The table below lists 9 films that contain carbon together with their density of states near the Fermi level and work function, all of which were calculated with r2SCAN in GPAW.

```
crystal        crystal structure                    film  DOS within 0.2 eV of the Fermi level (states/eV per atom)  work function (eV)
TiTaC2(110)               P4/mmm                   8.8 Å                                                      0.213                3.79
LiMoC2(11-20)               R-3m                   7.7 Å                                                      0.210                4.80
Nb2C(11-20)            CdI2 type                   6.2 Å                                                      0.810                3.28
TaNbC2(11-20)              P-6m2                   7.4 Å                                                      0.444                4.13
Ta2C(10-10)            CdI2 type                   8.0 Å                                                      0.758                3.75
SnC(11-20)                  R-3m                   3.5 Å                                                      0.515                3.67
Ti2Ta3C5(110)                  –  8 Å, Ti at the surface                                                      0.336                3.67
TaC(110)             zinc blende                   8.5 Å                                                      0.248                4.15
ZrVC2(11-20)                R-3m                   4.7 Å                                                      0.469                3.82
```

The two ends of the table in density of states near the Fermi level are Nb2C(11-20), with 0.810 states/eV per atom, and LiMoC2(11-20), with 0.210 states/eV per atom, the former having the highest density of states near the Fermi level and the latter the lowest density of states near the Fermi level. If we order the crystals by work function, we see that those with a larger work function mostly have a lower density of states near the Fermi level, though not in every case. Compare TaNbC2(11-20) with TiTaC2(110): TaNbC2(11-20) has the larger work function, 4.13 eV against 3.79 eV, while its density of states near the Fermi level of 0.444 states/eV per atom is higher than the 0.213 states/eV per atom of TiTaC2(110). Although TiTaC2(110) and ZrVC2(11-20) hardly differ in work function (3.79 eV and 3.82 eV), they are clearly apart in density of states near the Fermi level, the values being 0.213 states/eV per atom for TiTaC2(110) and 0.469 states/eV per atom for ZrVC2(11-20).